This section reports calculated values of the change in volume per atom, distance to the site's neighbours and substitution energy for 12 point defects in crystals that contain gold. All calculations were carried out in UPET at the PET-OMAD-S level.

| crystal | crystal structure | defect | change in volume (%) | mean distance to neighbours (Å) | substitution energy (eV) |
|---|---|---|---|---|---|
| CaAl8Au4Si | P4mm | Pt-doped, cell of 28 atoms | -0.5 | 2.4842 | -1.01 |
| GaInAu | half-Heusler | Zn-doped, cell of 24 atoms | -1.9 | 2.6249 | 0.06 |
| In3Ni5AgAu7 | Amm2 | As-doped, cell of 32 atoms | -0.2 | 2.8418 | 1.03 |
| ZrAu2 | I4/mmm | Cu-doped, cell of 27 atoms | -0.8 | 2.8476 | 0.77 |
| Nb3Au | Pm-3n | Li-doped, cell of 32 atoms | -0.6 | 2.8530 | 1.73 |
| In2Au | antifluorite | Ag-doped, cell of 24 atoms | -1.1 | 2.8573 | 0.47 |
| AuSb2 | Pa-3 | Pb-doped, cell of 24 atoms | 0.4 | 2.8777 | 0.09 |
| Au5Sn | R32 | Re-doped, cell of 24 atoms | -0.9 | 2.8791 | 2.29 |
| AgAu2Sn | P-6m2 | Pb-doped, cell of 32 atoms | 0.7 | 2.9138 | 0.31 |
| AlGaAu | I-4m2 | In-doped, +4.5% biaxial strain in the (001) plane, cell of 24 atoms | 1.4 | 2.9356 | 0.25 |
| HfCdAu2Sn2 | R3m | P-doped, cell of 24 atoms | 0.4 | 3.0846 | 0.75 |
| KAu4Sn2 | I4/mcm | Rb-doped, cell of 28 atoms | 0.7 | 3.4828 | 0.15 |

Among the entries, Re-doped Au5Sn has the highest substitution energy, at 2.29 eV, and Pt-doped CaAl8Au4Si has the lowest substitution energy, at -1.01 eV. Within this set, the substitution energy shows no evident dependence on the change in volume per atom. Defect energies here refer to neutral defects, with the pure elements as the source and sink of exchanged atoms.